**Films with (11-20) faces and their calculated density of states near the Fermi level and work function**

Each of the 20 films with (11-20) faces in the table was calculated with LDA using VASP, and the columns give their density of states near the Fermi level and work function. The geometries entering these calculations come from an earlier relaxation with PBEsol.

| crystal | crystal structure | film | DOS within 0.2 eV of the Fermi level (states/eV per atom) | work function (eV) |
|---|---|---|---|---|
| Ni(11-20) | hcp | 7.3 Å | 1.8 | 4.90 |
| NiCu(11-20) | R-3m | 3.7 Å | 1.6 | 4.89 |
| CoNi(11-20) | WC type | 4.9 Å | 1.6 | 4.79 |
| CoPt(11-20) | WC type | 8.0 Å | 1.5 | 5.39 |
| CoCu(11-20) | R-3m | 8.6 Å | 1.1 | 4.83 |
| HfTiC(11-20) | R3m | 4.7 Å | 1.1 | 3.57 |
| Al2Co(11-20) | CdI2 type | 4.1 Å | 1.0 | 4.42 |
| ZrTiC(11-20) | R3m | 8.0 Å | 1.0 | 3.19 |
| CrPtTe2(11-20) | P-3m1 | 8.3 Å | 0.7 | 4.83 |
| Re3N(11-20) | P-6m2 | 8.4 Å | 0.7 | 5.05 |
| MnBi(11-20) | NiAs type | 6.3 Å | 0.7 | 4.41 |
| Cr2SbTe(11-20) | P-6m2 | 6.0 Å | 0.6 | 4.64 |
| ZnCuSe2(11-20) | R3m | 7.8 Å | 0.6 | 5.79 |
| CoPdO2(11-20) | R-3m | 8.4 Å | 0.6 | 5.05 |
| TaC(11-20) | WC type | 6.0 Å | 0.5 | 4.20 |
| In2Bi(11-20) | P-6m2 | 5.4 Å | 0.5 | 4.21 |
| CuAuSn2(11-20) | P-3m1 | 8.5 Å | 0.4 | 4.76 |
| Si3Ge2C(11-20) | P3m1 | 5.4 Å | 0.4 | 5.03 |
| Ca2N(11-20) | R-3m | 8.9 Å | 0.3 | 2.53 |
| Si3C(11-20) | P3m1 | 10.1 Å | 0.2 | 4.81 |

The largest work function in the table belongs to ZnCuSe2(11-20) (5.79 eV), the smallest to Ca2N(11-20) (2.53 eV). The work function does not follow the density of states near the Fermi level in any recognisable way here.